### Calculated volume per atom and density for crystals of space group Pmc2_1

Below, the volume per atom and density are listed for 13 crystals of space group Pmc2_1. These values were obtained from calculations with PET-MAD-S 1.6+D3(BJ) in UPET 0.3.1. Unlike the other columns, the mean atomic mass follows from the formula and not from the calculations.

| crystal | volume per atom (Å³) | mean atomic mass (u) | density (g/cm³) |
|---|---|---|---|
| GaAlAs2 | 22.6 | 62 | 4.5 |
| GaInAsP | 23.8 | 73 | 5.1 |
| Sb2SeSI2 | 31.0 | 101 | 5.4 |
| GaInN2 | 13.2 | 53 | 6.7 |
| BiSbS2I2 | 30.5 | 108 | 5.9 |
| CaF2 | 13.9 | 26 | 3.1 |
| GaInSbP | 26.6 | 84 | 5.3 |
| AlInP2 | 22.6 | 51 | 3.7 |
| KGe3P3 | 24.9 | 50 | 3.3 |
| GaAlP2 | 20.1 | 40 | 3.3 |
| ZnCdSeS | 23.5 | 72 | 5.1 |
| WMoTeSe3 | 21.9 | 107 | 8.1 |
| Al2PN | 14.6 | 25 | 2.8 |

A tendency can be seen for the mean atomic mass to be higher where the density is higher. Against this tendency, GaInN2 has a higher density than GaInAsP (6.7 g/cm³ against 5.1 g/cm³) and still a lower mean atomic mass (53 u against 73 u). Although the atoms of GaInAsP are heavier, it is the less dense of the two because they take up more room, with a volume per atom of 23.8 Å³ against 13.2 Å³ for GaInN2. Density is the mean atomic mass divided by the volume per atom, so the larger volume outweighs the extra mass.